# Computed values of mean nearest-neighbour distance, density and formation energy: crystals of three elements

Values of mean nearest-neighbour distance, density and formation energy are given for 9 crystals of three elements. All were calculated with MACE-MPA-0 in MACE 0.3.16.

```
crystal           mean nearest-neighbour distance (Å)  density (g/cm³)  formation energy (eV/atom)
ScAgO2 (R3m)                                   2.1434            5.606                      -2.305
Al3In2N5 (R3m)                                 1.9612            5.001                      -0.746
NbVN2 (P-6m2)                                  2.1276            7.232                      -0.934
ScAlN2 (P4/nmm)                                2.0058            4.046                      -1.491
CoNiSi2 (Pmn2_1)                               2.2754            6.109                      -0.537
Hf2Si3Ge (C2)                                  2.6721            8.607                      -0.449
GaAl3N4 (Pmm2)                                 1.9027            4.179                      -1.060
ZrSi3O8 (Fmm2)                                 1.6520            1.996                      -3.005
CuAg2Sn (Pmm2)                                 2.8756            9.252                       0.046
```

The table shows a tendency for the formation energy to be higher in crystals whose density is higher. Against the trend, ScAgO2, although its density (5.606 g/cm³) is higher than that of GaAl3N4 (4.179 g/cm³), has a formation energy of -2.305 eV/atom, which is lower than the -1.060 eV/atom of GaAl3N4. Across the table, the formation energy ranges from -3.005 eV/atom for ZrSi3O8 to 0.046 eV/atom for CuAg2Sn.